**Calculated density, formation energy and volume per atom of crystals of space group P-6m2**

The following table contains the density, formation energy and volume per atom of 7 crystals of space group P-6m2. All values are calculated, using PBE+D3(BJ) in VASP.

| crystal | density (g/cm³) | formation energy (eV/atom) | volume per atom (Å³) |
|---|---|---|---|
| TaW2MoSe8 | 8.745 | −0.6383 | 20.198 |
| ZrW2MoS8 | 6.140 | −1.0254 | 18.286 |
| PTeBr | 5.569 | 0.3253 | 23.702 |
| TaNbMo2S8 | 5.560 | −1.0705 | 17.976 |
| TaSbI | 9.400 | −0.0284 | 25.298 |
| TaBi2SbI2 | 9.478 | 0.1224 | 28.454 |
| TaMo3Se8 | 7.565 | −0.7000 | 20.131 |

Of the crystals in the table, TaBi2SbI2 has the largest volume per atom (28.454 Å³) and TaNbMo2S8 the smallest (17.976 Å³). On the whole, the volume per atom is larger where the formation energy is higher, though the tendency is not strict. The tendency does not hold for PTeBr and TaSbI. Although the formation energy of PTeBr is higher (0.3253 eV/atom, compared with −0.0284 eV/atom), its volume per atom of 23.702 Å³ is smaller than the 25.298 Å³ of TaSbI.